This table holds calculated band gaps for 11 crystals that contain zirconium. The method was SCAN, run in VASP. Structural relaxation was done first, with LDA, not with the method used for the values here. The mean atomic mass is not a calculated result. It follows directly from the formula.

<table>
<tr><th>crystal</th><th>structure</th><th>mean atomic mass (u)</th><th>band gap (eV)</th></tr>
<tr><td>ZrSi2GeN4O2</td><td>P1</td><td>30.80</td><td>3.91</td></tr>
<tr><td>ZrTiO4</td><td>Pc</td><td>33.85</td><td>3.38</td></tr>
<tr><td>ZrO2</td><td>P4_2/nmc</td><td>41.07</td><td>4.58</td></tr>
<tr><td>Y4ZrHfSi2O14</td><td>Cm</td><td>41.16</td><td>5.28</td></tr>
<tr><td>ZrTiCl2F2</td><td>P-6m2</td><td>41.33</td><td>0.00</td></tr>
<tr><td>ZrSnO4</td><td>Cmmm</td><td>45.66</td><td>2.91</td></tr>
<tr><td>Zr3TiS8</td><td>Pmm2</td><td>48.17</td><td>0.75</td></tr>
<tr><td>Ba2ZrTiO6</td><td>P4/mmm</td><td>50.97</td><td>2.33</td></tr>
<tr><td>BaZrO3</td><td>cubic perovskite</td><td>55.31</td><td>3.75</td></tr>
<tr><td>ZrRu2MoN2</td><td>P4mm</td><td>69.55</td><td>0.00</td></tr>
<tr><td>ZrTaN2</td><td>P-6m2</td><td>75.05</td><td>0.00</td></tr>
</table>

ZrO2 and ZrTiCl2F2 have almost the same mean atomic mass: 41.07 u and 41.33 u. Their band gap differs clearly, 4.58 eV against 0.00 eV. Crystals with a higher mean atomic mass tend to have a smaller band gap. The rule is not strict. BaZrO3 is an exception. Its mean atomic mass is higher than that of ZrTiCl2F2 (55.31 u against 41.33 u). Yet its band gap is larger: 3.75 eV against 0.00 eV. For the 7 crystals that contain oxygen, the band gap averages 3.73 eV. For all the others it averages 0.19 eV.